The values below are minimum direct gap and formation energy of 11 crystals that contain tungsten, computed with LAK as implemented in VASP 6.6.1. The column for mean atomic mass is derived from the formula alone.

| crystal | structure | minimum direct gap (eV) | formation energy (eV/atom) | mean atomic mass (u) |
|---|---|---|---|---|
| BaSrW2O8 | I-4 | 4.977 | -2.965 | 60.05 |
| Ba2WTeO8 | I-4 | 3.941 | -2.504 | 59.51 |
| Sr2WTeO8 | I-4 | 3.876 | -2.520 | 51.22 |
| Ca2WTeO8 | I-4 | 3.836 | -2.504 | 43.30 |
| WPb2O5 | C2/m | 3.587 | -2.061 | 84.78 |
| Li2WSnO6 | R3 | 3.532 | -2.297 | 41.24 |
| K2WSnO6 | Fm-3m | 3.335 | -2.268 | 47.67 |
| WPb2TeO8 | I-4 | 3.334 | -1.768 | 71.15 |
| Ag2WSnO6 | R-3 | 2.542 | -1.625 | 61.43 |
| Cu2WSnO6 | R-3 | 0.780 | -1.652 | 52.56 |
| WMoO6 | P4mm | 0.595 | -2.280 | 46.97 |

Of all entries, Ag2WSnO6 has the highest formation energy, -1.625 eV/atom, and BaSrW2O8 the lowest, -2.965 eV/atom. Where the formation energy is higher, the minimum direct gap is usually smaller. Compare WPb2TeO8 and WMoO6: the formation energy is -1.768 eV/atom for WPb2TeO8 and -2.280 eV/atom for WMoO6, yet the minimum direct gap of WPb2TeO8, 3.334 eV, is larger than that of WMoO6, 0.595 eV. The minimum direct gap of Li2WSnO6 is 3.532 eV and that of WMoO6 is 0.595 eV, although their formation energy is nearly the same: -2.297 eV/atom against -2.280 eV/atom. A mean formation energy of -1.960 eV/atom holds for the 4 crystals that contain tin, and a mean of -2.372 eV/atom for all others.